The table below lists the effective electron mass and band gap of 11 sheets that contain selenium, all calculated with r2SCAN in GPAW.

| crystal | electron mass (mₑ) | band gap (eV) |
|---|---|---|
| Mo2TeSe2S | 0.5 | 1.44 |
| Ga4TeSe2S | 0.2 | 1.95 |
| Mo3Te3SeS2 | 0.6 | 1.16 |
| Ga8Te3Se5 | 0.2 | 2.00 |
| Mo3Te3Se2S | 0.6 | 1.28 |
| Ga3Se2S | 0.2 | 2.60 |
| AlGaIn2SeS3 | 0.3 | 2.43 |
| Mo4TeSe4S3 | 0.5 | 1.50 |
| Pb4TeSeS2 | 0.2 | 1.57 |
| Pd2Pt2Te3Se4S | 0.9 | 1.54 |
| W2MoTe4Se2 | 0.4 | 1.22 |

Sorting the crystals by effective electron mass reveals a general tendency for the band gap to be smaller where the effective electron mass is larger. The trend does not hold for every pair. For Pd2Pt2Te3Se4S the effective electron mass is 0.9 mₑ, larger than the 0.4 mₑ of W2MoTe4Se2, but the band gap of Pd2Pt2Te3Se4S is 1.54 eV, which is larger than the 1.22 eV found for W2MoTe4Se2. Averaged over the 4 crystals that contain gallium, the band gap is 2.25 eV, compared with 1.39 eV for the others.